**A table of longitudinal speeds of sound for crystals that contain tellurium**

For 8 crystals that contain tellurium, the longitudinal speeds of sound were calculated with optB88-vdW in SIESTA 5.4.2, and the table gathers the results. No calculation is behind the mean atomic mass. The formula of each crystal determines it.

```
crystal,structure,longitudinal speed of sound (km/s),mean atomic mass (u)
CdTe,wurtzite,3.10,120.00
HgTe,NiAs type,2.64,164.09
HgTe,wurtzite,2.77,164.09
TaTe4,P4/mcc,3.02,138.27
CdTe,zinc blende,3.28,120.00
HgTe,P3_121,2.69,164.09
HgTe,zinc blende,2.91,164.09
HfTe2,Pa-3,3.63,144.56
```

In most rows, longitudinal speed of sound and mean atomic mass pull in opposite directions: a higher longitudinal speed of sound usually comes with a lower mean atomic mass. One pair that goes against it is HfTe2 and CdTe (wurtzite). Although HfTe2 has the higher longitudinal speed of sound, 3.63 km/s compared with 3.10 km/s, its mean atomic mass of 144.56 u is higher than the 120.00 u of CdTe (wurtzite). Among the 4 crystals that contain mercury, the mean longitudinal speed of sound is 2.75 km/s, compared with 3.26 km/s among the others. Across the table, longitudinal speeds of sound run from 2.64 km/s for HgTe (NiAs type) to 3.63 km/s for HfTe2.